Calculated ionisation energy, band gap and electron affinity for 7 films that contain oxygen (PBEsol, GPAW with local orbitals). The crystal structures used here come from relaxations done with r2SCAN.

| crystal | crystal structure | film | ionisation energy (eV) | band gap (eV) | electron affinity (eV) |
|---|---|---|---|---|---|
| Ta2O5(001) | C2/c | 8.0 Å | 8.3 | 2.93 | 5.394 |
| BiVO4(001) | I4_1/a | 8.7 Å | 7.2 | 1.89 | 5.294 |
| ScTaO4(100) | I-4m2 | 3.9 Å | 7.4 | 4.02 | 3.347 |
| Sb2O3(001) | Pccn | 8.1 Å | 5.2 | 1.89 | 3.315 |
| Ba2YNbO6(110) | Fm-3m | 9.0 Å | 5.4 | 2.21 | 3.137 |
| SiO2(100) | I4_1/amd | 5.3 Å | 6.8 | 4.13 | 2.630 |
| ScOF(010) | P2_1/c | 7.7 Å | 4.0 | 2.83 | 1.131 |

Ta2O5(001) has the highest ionisation energy, at 8.3 eV. ScOF(010) has the lowest, at 4.0 eV. Most crystals with a higher ionisation energy have a larger electron affinity too, but the trend is not strict. SiO2(100) goes against this: its ionisation energy is higher than that of Sb2O3(001) (6.8 eV against 5.2 eV), yet its electron affinity of 2.630 eV is smaller than the 3.315 eV of Sb2O3(001).